For 9 crystals that contain aluminium we have calculated the Young's modulus and volume per atom with r2SCAN, and the runs were done in VASP. The results are tabulated below.

| crystal | structure | Young's modulus (GPa) | volume per atom (Å³) |
|---|---|---|---|
| AlInBi2 | P-4m2 | 51 | 35.23 |
| AlIn2Sb3 | C222_1 | 65 | 33.16 |
| Al2CuAgTe4 | I-4 | 58 | 28.98 |
| Al2GaInSb2As2 | Pm | 81 | 27.47 |
| Al2AsP | Pmn2_1 | 122 | 21.64 |
| MnAl2 | fluorite | 71 | 17.60 |
| Ga3AlN4 | P-43m | 291 | 11.18 |
| YAl2InN4 | P2/m | 316 | 10.90 |
| ZrAl2B6 | R-3m | 315 | 9.29 |

Where the volume per atom is larger, the Young's modulus is mostly lower, though not in every case. It does not hold for AlIn2Sb3 against Al2CuAgTe4: volume per atom 33.16 Å³ against 28.98 Å³, but Young's modulus 65 GPa against 58 GPa, so the Young's modulus of AlIn2Sb3 is higher.